Minimum direct gaps of crystals of three elements

We report the minimum direct gaps of 11 crystals of three elements. The values were obtained from RPBE calculations in SIESTA 5.4.2. Structural relaxation was carried out earlier with a separate method, LDA. The mean atomic mass in the table is not a result of the calculations. It follows directly from the chemical formula.

```
crystal,minimum direct gap (eV),mean atomic mass (u)
Si2CO6 (C222),6.43,18.2
TiSi2O6 (C222),4.38,22.2
Si5GeN8 (I-4),4.04,23.2
ZrSi5N8 (I-4),3.49,24.6
Si2GeO6 (C222),4.78,25.0
AlGaO3 (C2/m),3.59,28.9
HfSi5N8 (I-4),3.60,30.8
Ge3SnO8 (C2/m),1.50,38.7
ScInO3 (R-3),3.81,41.6
AlIn3O6 (R3),2.16,46.7
IrSbS (Pmn2_1),1.04,115.3
```

On the whole, the minimum direct gap and the mean atomic mass move in opposite directions, with a larger minimum direct gap mostly matching a lower mean atomic mass. The tendency does not hold for ScInO3 and ZrSi5N8. Although ScInO3 has a larger minimum direct gap, 3.81 eV compared with 3.49 eV, its mean atomic mass of 41.6 u is higher than the 24.6 u of ZrSi5N8. A further exception is found for Si2GeO6 relative to Si5GeN8. Its minimum direct gap of 4.78 eV is larger than the value of 4.04 eV for Si5GeN8. Its mean atomic mass, however, is higher, at 25.0 u compared with 23.2 u. Averaged over the 6 crystals that contain silicon, the minimum direct gap is 4.45 eV, against 2.42 eV for the rest. The minimum direct gap is largest for Si2CO6 and smallest for IrSbS.